Maximum gap near the Fermi level and maximum atomic spin moment of phosphorus-doped crystals

The table below lists the maximum gap near the Fermi level and maximum atomic spin moment of 8 phosphorus-doped crystals, calculated with PBE+D3(BJ) in GPAW.

| crystal | crystal structure | defect | max. gap near the Fermi level (eV) | max. spin moment of an atom (μB) |
|---|---|---|---|---|
| Al2SeS | P-6m2 | P-doped, cell of 32 atoms | 0.921 | 0.13 |
| ZrSnS4 | P3m1 | P-doped, cell of 24 atoms | 0.598 | 0.17 |
| SiS2 | Ibam | P-doped, cell of 36 atoms | 1.670 | 0.27 |
| SeO2 | Pmc2_1 | P-doped, cell of 24 atoms | 0.985 | 0.24 |
| ZrSnO4 | P-3m1 | P-doped, cell of 24 atoms | 1.515 | 0.24 |
| HfSnO4 | P-3m1 | P-doped, cell of 24 atoms | 1.479 | 0.24 |
| SnSeS | P6_3mc | P-doped, +0.75% biaxial strain in the (0001) plane, cell of 24 atoms | 0.275 | 0.15 |
| BiSI | Pnma | P-doped, cell of 24 atoms | 1.193 | 0.21 |

- At the two ends of the maximum gap near the Fermi level range stand P-doped SiS2, at the top with 1.670 eV, and P-doped SnSeS, at the bottom with 0.275 eV.
- Crystals with a larger maximum gap near the Fermi level tend to have a larger maximum atomic spin moment as well, though not without exceptions.
- The trend has exceptions. P-doped Al2SeS has a larger maximum gap near the Fermi level than P-doped ZrSnS4 (0.921 eV against 0.598 eV), yet its maximum atomic spin moment, 0.13 μB, is smaller than that of P-doped ZrSnS4, 0.17 μB.
- Averaged over the 3 crystals that contain selenium, the maximum gap near the Fermi level is 0.727 eV. For the remaining crystals the mean is 1.291 eV.